# Computed electronic permittivity and band gap of crystals that contain hydrogen

For 6 crystals that contain hydrogen, electronic permittivity and band gap were calculated with PBE+D3(BJ) in VASP and are tabulated below. All crystal structures had been relaxed with PBEsol prior to these calculations. The mean atomic mass is not a calculated result but follows from the formula.

```
crystal   structure  electronic relative permittivity  band gap (eV)  mean atomic mass (u)
NaH2N          Fddd                               2.6          1.960                    10
LiH2N          Fddd                               2.7          3.369                     6
KB3H3         Fm-3m                               2.9          4.968                    11
CsB3H3        Fm-3m                               2.8          4.217                    24
NaLiH4N2       Fdd2                               2.7          2.295                     8
CsKB6H6       F-43m                               2.8          4.611                    17
```

KB3H3 has the highest electronic permittivity (2.9), NaH2N the lowest (2.6). Band gap and electronic permittivity tend to increase together across the table. A mean electronic permittivity of 2.8 holds for the 3 crystals that contain boron, compared with 2.7 for the others. As is usual for PBE+D3(BJ), the calculated band gaps are likely smaller than measured values.